Calculated density, formation energy and mean nearest-neighbour distance of crystals that contain tellurium

Calculations with r2SCAN+rVV10 in VASP were carried out for 9 crystals that contain tellurium. The table gives the resulting density, formation energy and mean nearest-neighbour distance. The mean atomic mass listed in the table is not a calculated result. It follows directly from the chemical formula.

| crystal | structure | density (g/cm³) | mean atomic mass (u) | formation energy (eV/atom) | mean nearest-neighbour distance (Å) |
|---|---|---|---|---|---|
| Hf2TeS3 | P3m1 | 6.7 | 97 | −1.4215 | 2.611 |
| Ga2Fe2Te5 | P-3m1 | 6.0 | 99 | −0.1194 | 2.656 |
| Ga4GeTe7 | P-3m1 | 6.3 | 104 | −0.1879 | 2.775 |
| Mo4Te5Se3 | Cm | 7.3 | 105 | −0.4472 | 2.617 |
| Sb4Te3Se3 | P2/m | 6.1 | 111 | −0.1891 | 2.873 |
| NbReTe3S | P3m1 | 7.9 | 116 | −0.2684 | 2.649 |
| W2Te2SeS | P3m1 | 9.1 | 122 | −0.3747 | 2.566 |
| Hf2Te3Se | P3m1 | 7.6 | 136 | −0.9520 | 2.828 |
| TaPtTe4 | P2/m | 8.8 | 148 | −0.2871 | 2.734 |

W2Te2SeS shows the highest density, 9.1 g/cm³, whereas Ga2Fe2Te5 shows the lowest, 6.0 g/cm³. A higher density generally goes together with a higher mean atomic mass in this table. The tendency does not hold for Hf2TeS3 and Sb4Te3Se3. Although the density of Hf2TeS3 is higher (6.7 g/cm³, compared with 6.1 g/cm³), its mean atomic mass of 97 u is lower than the 111 u of Sb4Te3Se3. That Sb4Te3Se3 is less dense than Hf2TeS3 while having heavier atoms is due to the space they take up: 30.2 Å³ per atom, compared with 24.0 Å³ in Hf2TeS3.